The table covers 11 films with (100) faces. Its columns give the band gap, electron affinity and ionisation energy, as calculated with r2SCAN in GPAW 26.7.0.

```
crystal         crystal structure    film  band gap (eV)  electron affinity (eV)  ionisation energy (eV)
SiO2(100)                  rutile   6.3 Å          5.610                    3.51                   9.122
ZrO2(100)                    C2/m   6.3 Å          4.815                    3.03                   7.844
CsBaI3(100)                  Pnma   9.1 Å          4.103                    2.11                   6.211
HfO2(100)                    C2/m   6.3 Å          3.666                    2.20                   5.870
Sr2MgWO6(100)                I4/m   5.6 Å          3.065                    1.93                   4.996
ZnCdTe2(100)               Pmn2_1   6.8 Å          2.391                    3.31                   5.705
Cd2SeS(100)                Pmn2_1   6.4 Å          1.989                    4.00                   5.989
Al2Ga3Sb5(100)               Imm2   4.3 Å          1.426                    3.76                   5.190
Ga2InSb3(100)               I-4m2   8.8 Å          0.737                    3.98                   4.714
Cs2PdI6(100)               I4/mmm  17.7 Å          0.666                    5.51                   6.178
Sr4CoCuN4(100)               C2/m  12.4 Å          0.187                    1.70                   1.888
```

The ionisation energy and the band gap tend to rise together. A higher ionisation energy usually goes with a larger band gap. Cs2PdI6(100) goes against this tendency when set beside Sr2MgWO6(100). Its ionisation energy is higher (6.178 eV against 4.996 eV). Its band gap is smaller (0.666 eV against 3.065 eV). A similar ionisation energy does not mean a similar band gap. CsBaI3(100) and Cs2PdI6(100) have an ionisation energy of 6.211 eV and 6.178 eV, but a band gap of 4.103 eV and 0.666 eV. The mean band gap is 4.289 eV for the 4 crystals that contain oxygen. It is 1.643 eV for the rest.